A table of net spin moment per atom and formation energy for crystals of two elements

For 7 crystals of two elements, the net spin moment per atom and formation energy given below were calculated with PBEsol in the unnamed code.

| crystal | structure | net moment per atom (μB) | formation energy (eV/atom) |
|---|---|---|---|
| Fe5Pd | P-3m1 | 2.22 | 0.219 |
| CrAu7 | Fm-3m | 0.55 | 0.058 |
| HfCo3 | R-3m | 0.68 | -0.217 |
| VSe | Cmcm | 0.00 | -0.590 |
| MoP2 | Pa-3 | 0.63 | 0.220 |
| TbAl4 | Imma | 1.16 | -0.364 |
| Fe5Co2 | C2/m | 2.27 | -0.004 |

The smallest net spin moment per atom, 0.00 μB, belongs to VSe, and the largest, 2.27 μB, to Fe5Co2. Knowing the formation energy of a crystal in this set says little about its net spin moment per atom. Although the formation energy is almost equal for the two crystals (0.219 eV/atom for Fe5Pd, 0.220 eV/atom for MoP2), they differ clearly in net spin moment per atom (2.22 μB against 0.63 μB).